**Point defects in crystals that contain sulfur: defect formation energy and gap between filled and empty levels**

Below are r2SCAN results for 15 point defects in crystals that contain sulfur. The calculations were run in GPAW 26.7.0 and give the defect formation energy and gap between filled and empty levels of each crystal.

| crystal | crystal structure | defect | defect formation energy (eV) | gap between filled and empty levels (eV) |
|---|---|---|---|---|
| CdS | wurtzite | S interstitial, cell of 37 atoms | 3.1 | 1.120 |
| SrS2 | I4/mcm | S interstitial, cell of 25 atoms | 1.7 | 1.691 |
| PdS | P4_2/m | Pd vacancy (site 2 of 3), cell of 31 atoms | 2.6 | 0.000 |
| Sr4Se3S | Pm-3m | S interstitial, cell of 33 atoms | 1.0 | 2.638 |
| Rb2Li2SeS | P2_1/m | Se vacancy, cell of 23 atoms | 5.0 | 1.103 |
| Zn3SeS2 | C222_1 | Se-on-S antisite (site 2 of 2), cell of 24 atoms | 0.3 | 2.365 |
| ZnCdHgS3 | P3m1 | F interstitial, cell of 25 atoms | −1.3 | 0.000 |
| MgIn2S4 | spinel | In vacancy, cell of 27 atoms | 5.1 | 0.000 |
| Zn2Hg2SeS3 | P3m1 | Zn-on-Hg antisite (next to 1 S and 3 Se), cell of 32 atoms | −1.5 | 0.379 |
| Sn4Se5S3 | Cm | S-on-Sn antisite (next to 1 S and 5 Se), cell of 24 atoms | 2.8 | 0.783 |
| Pb4TeSe2S | C2/m | Te-on-S antisite, cell of 32 atoms | 0.4 | 0.724 |
| GeS | – | S-on-Ge antisite, sheet, cell of 32 atoms | 1.2 | 1.710 |
| FeS2 | Pnnm | Fe vacancy, cell of 23 atoms | 2.9 | 0.000 |
| MgCdS2 | R-3m | Mg-on-Cd antisite, cell of 28 atoms | −1.9 | 2.072 |
| ZnS | R3m | S interstitial, cell of 31 atoms | 4.5 | 1.906 |

- Of all crystals listed, the In vacancy in MgIn2S4 has the highest defect formation energy (5.1 eV). The Mg-on-Cd antisite in MgCdS2 has the lowest defect formation energy (−1.9 eV).
- No clear trend links the defect formation energy to the gap between filled and empty levels here.
- The Se vacancy in Rb2Li2SeS and the In vacancy in MgIn2S4 are almost equal in defect formation energy. They are far apart in gap between filled and empty levels: 1.103 eV against 0.000 eV. Their values of defect formation energy are 5.0 eV and 5.1 eV.

All defects are neutral. Their energies refer to atoms exchanged with the pure elements.